### Films that contain manganese: maximum atomic spin moment and work function

The following 10 films that contain manganese are listed with their maximum atomic spin moment and work function, as calculated in GPAW with local orbitals with PBEsol.

| crystal | crystal structure | film | max. spin moment of an atom (μB) | work function (eV) |
|---|---|---|---|---|
| MnS(001) | – | 12 Å, Mn at the surface | 3.914 | 3.990 |
| Mn3Cd2S5(001) | – | 12 Å, Cd at the surface | 3.866 | 3.140 |
| MnBi(10-10) | NiAs type | 7.3 Å | 3.482 | 4.386 |
| CaMnSn(100) | P4/nmm | 8.9 Å | 3.240 | 3.452 |
| MnCo2Si(110) | Heusler | 3.9 Å | 3.219 | 4.706 |
| MnZn(110) | CsCl type | 4.2 Å | 3.110 | 4.517 |
| Mn2AlCu(110) | Pmmm | 8.6 Å | 3.110 | 4.617 |
| MnAl2Fe(110) | P4/mmm | 4.0 Å | 2.738 | 4.593 |
| MnSi(001) | P2_13 | 4.5 Å | 2.691 | 4.450 |
| Mn3Ge(0001) | P6_3/mmc | 4.1 Å | 0.862 | 4.811 |

The maximum atomic spin moment of MnS(001), 3.914 μB, is the largest in the table. That of Mn3Ge(0001), 0.862 μB, is the smallest. The table shows a tendency toward a smaller maximum atomic spin moment in crystals with a larger work function. Against the tendency: work function 4.706 eV for MnCo2Si(110) and 4.450 eV for MnSi(001), maximum atomic spin moment 3.219 μB and 2.691 μB. The maximum atomic spin moment of MnCo2Si(110) is thus larger despite its larger work function.